Table of calculated layer spacing and mean nearest-neighbour distance for sheets that contain sulfur

For 6 sheets that contain sulfur, the layer spacing and mean nearest-neighbour distance were calculated with rVV10 using Quantum ESPRESSO. The results are collected in the following table.

```
crystal                          form  layer spacing (Å)  mean nearest-neighbour distance (Å)
InS      turned 180°, S over a hollow              8.044                                2.568
NbS2                         2 layers              6.114                                2.504
MoS2                         3 layers              6.175                                2.435
HfS2                         4 layers              6.184                                2.587
MoTeS                        2 layers              6.605                                2.561
TaS2                         4 layers              6.069                                2.498
```

A larger layer spacing mostly goes together with a larger mean nearest-neighbour distance in this table. One departure from the trend concerns InS and HfS2. With a layer spacing of 8.044 Å, InS lies above HfS2 at 6.184 Å, but its mean nearest-neighbour distance, 2.568 Å, is smaller than that of HfS2, 2.587 Å.